Listed: minimum direct gap and electron affinity of 8 films with (11-20) faces that contain arsenic, computed with SCAN in GPAW. Prior to these calculations, all structures had been relaxed with PBEsol.

| crystal | crystal structure | film | minimum direct gap (eV) | electron affinity (eV) |
|---|---|---|---|---|
| Ga2AsP(11-20) | R3m | 3.9 Å | 2.204 | 3.694 |
| Al2GaAs2P(11-20) | P3m1 | 4.0 Å | 2.355 | 3.715 |
| Al2GaAsP2(11-20) | P3m1 | 3.9 Å | 2.466 | 3.720 |
| AlGa2As2P(11-20) | P3m1 | 7.9 Å | 1.710 | 4.129 |
| Al2GaAs3(11-20) | P3m1 | 8.0 Å | 1.652 | 4.168 |
| GaBAs2(11-20) | R3m | 7.4 Å | 1.256 | 4.394 |
| BiAs(11-20) | R3m | 16.7 Å | 0.436 | 4.510 |
| GaTlAsP(11-20) | R3m | 6.2 Å | 0.630 | 4.660 |

A larger minimum direct gap mostly goes with a smaller electron affinity here. The trend is not followed by Al2GaAsP2(11-20) and Ga2AsP(11-20). The minimum direct gap of Al2GaAsP2(11-20) is larger (2.466 eV, against 2.204 eV for Ga2AsP(11-20)), while the electron affinity of Al2GaAsP2(11-20), at 3.720 eV, is larger than the 3.694 eV of Ga2AsP(11-20).

The mean minimum direct gap is 2.046 eV for the 4 crystals that contain aluminium and 1.131 eV for all others. Al2GaAsP2(11-20) has the largest minimum direct gap in the table, at 2.466 eV. BiAs(11-20) has the smallest, at 0.436 eV.